Calculated maximum atomic spin moment and work function for single layers

Below are maximum atomic spin moment and work function of 9 single layers. None of the values is measured. They were computed in Quantum ESPRESSO with LDA. All crystal structures come from an earlier relaxation with PBE.

```
crystal,max. spin moment of an atom (μB),work function (eV)
FeCl2,3.46,5.68
TiCl3,0.75,5.35
VCl3,1.72,5.94
FeI2,3.41,5.19
CrSe2,2.27,5.66
CdFeBr4,3.46,5.50
CrPTe4,2.68,5.03
FeBr2,3.46,5.43
CdCoBr4,2.43,6.11
```

In this set, the work function does not follow the maximum atomic spin moment in any clear way. CdCoBr4 has the largest work function in the table: 6.11 eV. CrPTe4 has the smallest: 5.03 eV.